# Crystals of space group P6_3/mmc that contain aluminium, formation energy, elastic constant C33 and elastic constant C12

We ran SevenNet-l3i5 calculations in SevenNet for 17 crystals of space group P6_3/mmc that contain aluminium. The table gives the resulting formation energy, elastic constant C33 and elastic constant C12 for each of them.

| crystal | formation energy (eV/atom) | C33 (GPa) | C12 (GPa) |
|---|---|---|---|
| Al5Ni2 | −0.45 | 198.42 | 80.12 |
| Ta2Al3C4 | −0.31 | 273.11 | 238.88 |
| ScAlSe3 | −1.11 | 82.82 | 66.41 |
| AlInS3 | −0.71 | 129.10 | 80.25 |
| Ta3Al3C5 | −0.36 | 284.82 | 196.21 |
| MnAlNi | −0.43 | 182.43 | 153.32 |
| LaAlSe3 | −1.31 | 72.29 | 56.42 |
| AlInSe3 | −0.55 | 95.05 | 62.71 |
| Zn2Al2O5 | −2.24 | 346.01 | 158.28 |
| Ta2Al3Ni | −0.46 | 319.38 | 98.06 |
| Hf4AlN3 | −1.46 | 271.04 | 131.11 |
| Ta2Al3Ir | −0.61 | 283.63 | 141.15 |
| SrLiAl | −0.06 | 28.21 | 20.00 |
| Ti3AlN2 | −1.43 | 346.45 | 139.50 |
| Ta2Al3Rh | −0.59 | 277.01 | 123.34 |
| Zr4AlN3 | −1.42 | 293.46 | 136.35 |
| Ta2Al3Pt | −0.59 | 306.95 | 144.98 |

The elastic constant C12 is highest for Ta2Al3C4 (238.88 GPa) and lowest for SrLiAl (20.00 GPa). On the whole, a higher elastic constant C33 tends to come with a higher elastic constant C12. Ta2Al3Ni and MnAlNi go against this tendency. With an elastic constant C33 of 319.38 GPa, Ta2Al3Ni is above MnAlNi (182.43 GPa), while the elastic constant C12 of Ta2Al3Ni, 98.06 GPa, is lower than that of MnAlNi, 153.32 GPa. The tendency also breaks down for Ti3AlN2 and Ta2Al3C4. Although Ti3AlN2 has a higher elastic constant C33 than Ta2Al3C4, 346.45 GPa versus 273.11 GPa, its elastic constant C12 of 139.50 GPa is lower than the 238.88 GPa of Ta2Al3C4.